**Calculated maximum atomic spin moment and gap between filled and empty levels of point defects in crystals that contain silicon**

We start from a table of 12 point defects in crystals that contain silicon. For each one it gives the maximum atomic spin moment and gap between filled and empty levels, as calculated with PBE0@PBE in GPAW. A relaxation with r2SCAN preceded these calculations and provided the crystal structures.

| crystal | crystal structure | defect | max. spin moment of an atom (μB) | gap between filled and empty levels (eV) |
|---|---|---|---|---|
| La2Si2O7 | P2_1/m | Cl-doped, cell of 44 atoms | 0.13 | 1.60 |
| Si2GeO6 | C2 | 25% Ga | 0.14 | 0.81 |
| Si2GeN4 | Pm | Sb-doped, cell of 28 atoms | 0.17 | 2.02 |
| Si3Ge3N8 | R3 | N vacancy (next to 1 Ge and 2 Si), cell of 27 atoms | 0.20 | 1.73 |
| Si2N2O | Cmc2_1 | Sb-doped, cell of 30 atoms | 0.20 | 2.32 |
| Cs2SiF6 | Fm-3m | F vacancy, cell of 35 atoms | 0.22 | 3.36 |
| Si5GeN8 | Pm | C-doped, cell of 28 atoms | 0.23 | 2.72 |
| SiGeO4 | C222_1 | N-doped, cell of 24 atoms | 0.30 | 3.76 |
| SiO2 | C2/c | N-doped, cell of 24 atoms | 0.30 | 3.28 |
| SnSiO4 | Cmmm | 12.5% N | 0.32 | 3.57 |
| YTaSi2O8 | I-4 | Si vacancy (site 1 of 2), cell of 23 atoms | 0.43 | 2.02 |
| Hf2SiGeO8 | I-4 | Ta-doped, cell of 24 atoms | 0.72 | 3.07 |

Crystals with a larger maximum atomic spin moment mostly have a larger gap between filled and empty levels as well. Check the Si vacancy in YTaSi2O8 and the F vacancy in Cs2SiF6 for yourself. The Si vacancy in YTaSi2O8 has the larger maximum atomic spin moment (0.43 μB, against 0.22 μB for the F vacancy in Cs2SiF6), yet its gap between filled and empty levels (2.02 eV) is smaller than that of the F vacancy in Cs2SiF6 (3.36 eV).

Likewise, Ta-doped Hf2SiGeO8 and N-doped SiGeO4 do not follow the tendency. For Ta-doped Hf2SiGeO8 we find a maximum atomic spin moment of 0.72 μB and a gap between filled and empty levels of 3.07 eV, for N-doped SiGeO4 a maximum atomic spin moment of 0.30 μB and a gap between filled and empty levels of 3.76 eV. So Ta-doped Hf2SiGeO8 has the larger maximum atomic spin moment, while its gap between filled and empty levels is smaller. Looking down the gap between filled and empty levels column, the largest value belongs to N-doped SiGeO4 (3.76 eV) and the smallest to Si2GeO6 with 25% Ga (0.81 eV).